The table below covers 8 crystals of space group P-62m. The formation energy, mean nearest-neighbour distance and density in it were calculated with PET-OMat-S+D3(BJ), using UPET. The mean atomic mass column is just worked out from the formula of each crystal.

| crystal | formation energy (eV/atom) | mean atomic mass (u) | mean nearest-neighbour distance (Å) | density (g/cm³) |
|---|---|---|---|---|
| ScB5N6 | -1.05 | 15 | 1.5089 | 2.711 |
| Ca6SeS5 | -2.20 | 40 | 2.8311 | 2.862 |
| Mg6SeS5 | -1.52 | 32 | 2.5681 | 3.019 |
| InB5N6 | -0.77 | 21 | 1.5179 | 3.547 |
| Ga3Se3N | -0.19 | 66 | 2.0582 | 3.970 |
| Zn6SeS5 | -0.56 | 53 | 2.4898 | 5.283 |
| BaLiBi | -0.79 | 118 | 3.2870 | 5.979 |
| Cd6SeS5 | -0.56 | 76 | 2.7084 | 6.081 |

If you sort by mean nearest-neighbour distance, you'll see that the mean atomic mass mostly goes up along with it, so a larger mean nearest-neighbour distance tends to come with a higher mean atomic mass. Against the trend, Ca6SeS5 has a larger mean nearest-neighbour distance than Ga3Se3N, 2.8311 Å against 2.0582 Å, and a mean atomic mass that is lower, 40 u against 66 u. For mean nearest-neighbour distance, the two ends are BaLiBi at 3.2870 Å and ScB5N6 at 1.5089 Å.